The rows hold 12 crystals that contain sulfur. Their effective hole mass, minimum direct gap and effective electron mass are calculated values, obtained with r2SCAN+rVV10 in VASP.

| crystal | hole mass (mₑ) | minimum direct gap (eV) | electron mass (mₑ) |
|---|---|---|---|
| Hg3SeS2 (C2) | 1.101 | 1.287 | 0.6 |
| CdSnS2 (R3m) | 0.493 | 0.891 | 0.4 |
| W4TeS7 (R3m) | 0.788 | 1.723 | 0.6 |
| Al2SeS (P-6m2) | 0.582 | 2.679 | 0.5 |
| GaInS2 (P-6m2) | 0.462 | 1.502 | 0.2 |
| Mo2Te3S (Imm2) | 1.426 | 0.727 | 0.6 |
| AlGaAu2S4 (I-4) | 0.460 | 0.830 | 0.1 |
| Zn2TeS (P-4m2) | 0.281 | 1.388 | 0.2 |
| WMo3Te5S3 (Cm) | 1.878 | 0.846 | 0.6 |
| SiPS3 (Pc) | 1.646 | 1.883 | 0.7 |
| TiPt2S6 (P-31m) | 0.559 | 1.035 | 1.3 |
| Hf4SeS7 (P3m1) | 0.733 | 1.398 | 0.6 |

Effective hole mass and effective electron mass go together, as a rule. A larger effective hole mass mostly comes with a larger effective electron mass. Compare Hg3SeS2 with TiPt2S6. The effective hole mass is 1.101 mₑ for Hg3SeS2 and 0.559 mₑ for TiPt2S6. The effective electron mass is 0.6 mₑ and 1.3 mₑ. So Hg3SeS2 has the larger effective hole mass and yet the smaller effective electron mass. The effective hole mass ranges from 0.281 mₑ for Zn2TeS to 1.878 mₑ for WMo3Te5S3.